The table below lists the net spin moment per atom, density of states near the Fermi level and degree of spin polarisation near the Fermi level of 8 crystals of three elements, which I calculated with LDA in SIESTA. The structures used here are those obtained from an earlier relaxation with PBEsol. I derived the mean atomic mass from the chemical formula, not from the calculations.

<table>
<tr><th>crystal</th><th>structure</th><th>net moment per atom (μB)</th><th>DOS within 0.2 eV of the Fermi level (states/eV per atom)</th><th>degree of spin polarisation (%)</th><th>mean atomic mass (u)</th></tr>
<tr><td>Fe3CoPt3</td><td>Cm</td><td>1.545</td><td>1.044</td><td>41</td><td>115.96</td></tr>
<tr><td>MnNi2Pt</td><td>Cmmm</td><td>1.237</td><td>1.001</td><td>0</td><td>91.85</td></tr>
<tr><td>NaMnSb</td><td>P4/nmm</td><td>1.185</td><td>0.736</td><td>21</td><td>66.56</td></tr>
<tr><td>Co4PdPt3</td><td>Pmmm</td><td>1.057</td><td>1.201</td><td>62</td><td>115.92</td></tr>
<tr><td>Co2NiRu2</td><td>R3m</td><td>0.662</td><td>1.341</td><td>26</td><td>75.74</td></tr>
<tr><td>AlCo2Cu2</td><td>Imm2</td><td>0.486</td><td>0.690</td><td>37</td><td>54.39</td></tr>
<tr><td>HfMnSi2</td><td>Pmn2_1</td><td>0.240</td><td>0.424</td><td>48</td><td>72.40</td></tr>
<tr><td>MnCrO4</td><td>Cmmm</td><td>0.141</td><td>0.445</td><td>53</td><td>28.49</td></tr>
</table>

Crystals with a higher mean atomic mass tend to have a larger net spin moment per atom as well, although the trend is not without exceptions. The tendency does not hold for Co2NiRu2 and NaMnSb. The mean atomic mass of Co2NiRu2 is higher (75.74 u, against 66.56 u for NaMnSb). Its net spin moment per atom is smaller (0.662 μB, against 1.185 μB). Averaged over the 3 crystals that contain platinum, the net spin moment per atom is 1.280 μB. For the remaining crystals, the mean is 0.543 μB.